**Data set: crystals of space group Cm and their band gaps**

The band gaps of 14 crystals of space group Cm are given below. These values come from calculations with PBE in VASP 6.6.1. One column is not a calculated result. The mean atomic mass follows from the formula of each crystal.

| crystal | band gap (eV) | mean atomic mass (u) |
|---|---|---|
| TaCl3F | 1.63 | 61.3 |
| CuOs | 0.00 | 126.9 |
| PbSe | 0.48 | 143.1 |
| ScGa2As3 | 0.40 | 68.2 |
| Mg2Si3N3 | 0.00 | 21.9 |
| PbO | 0.19 | 111.6 |
| Ta3N | 0.00 | 139.2 |
| HfIn4SiO6 | 0.56 | 63.5 |
| RbP2N2 | 0.00 | 35.1 |
| TaRh3N4 | 0.00 | 68.2 |
| Sc5Al11N16 | 3.43 | 23.3 |
| Al4As3 | 0.00 | 47.5 |
| Be4Se3 | 0.79 | 39.0 |
| PbS | 0.64 | 119.6 |

Does the mean atomic mass follow the band gap? For these crystals, no clear pattern emerges. Look at PbO 0.19 eV, PbS 0.64 eV, PbSe 0.48 eV. The crystals differ only in one element, which descends its group. The band gap neither rises nor falls all the way.